# Calculated defect formation energy, maximum shift of a host atom and outward shift of the neighbours of point defects in crystals that contain silicon

SevenNet was used with SevenNet-l3i5 to calculate the defect formation energy, maximum shift of a host atom and outward shift of the neighbours of 8 point defects in crystals that contain silicon. The table gives the results.

| crystal | crystal structure | defect | defect formation energy (eV) | max. shift of a host atom (Å) | mean outward shift of neighbours (Å) |
|---|---|---|---|---|---|
| ZrSiC2 | R3m | Si vacancy, cell of 27 atoms | 5.1 | 0.71 | 0.62 |
| SiGe4SnN8 | C2/m | Si-on-Ge antisite (4-fold site), cell of 28 atoms | −1.5 | 0.09 | −0.07 |
| Ti3PtSi4 | Pm | Ti vacancy (site 2 of 3), cell of 31 atoms | 2.3 | 0.10 | −0.06 |
| ThFe2SiC | Cmcm | Th-on-Fe antisite, cell of 30 atoms | 3.2 | 0.73 | 0.14 |
| SiGeO4 | C2 | O vacancy (site 3 of 5), cell of 35 atoms | 3.9 | 0.83 | −0.33 |
| TaSiC2 | P3m1 | Si vacancy, cell of 35 atoms | 3.8 | 0.44 | 0.38 |
| Zn2SiGeN4 | Pc | N vacancy (site 2 of 4), cell of 31 atoms | 3.5 | 0.32 | −0.07 |
| CoNi2Si6 | Immm | Ni vacancy, cell of 35 atoms | 1.4 | 0.15 | −0.14 |

In most pairs of crystals, the one with the higher defect formation energy also has the larger maximum shift of a host atom. The Si vacancy in TaSiC2 is an exception. Its defect formation energy is higher than that of the Th-on-Fe antisite in ThFe2SiC, 3.8 eV against 3.2 eV. Yet its maximum shift of a host atom is smaller, 0.44 Å against 0.73 Å.

Split the table in two. The 3 crystals that contain carbon average 0.63 Å in maximum shift of a host atom. The others average 0.30 Å. For the O vacancy in SiGeO4, the maximum shift of a host atom is 0.83 Å. No other crystal here reaches that. At the other end stands the Si-on-Ge antisite in SiGe4SnN8, with 0.09 Å. The defects are neutral. Their energies are for atoms exchanged with the pure elements.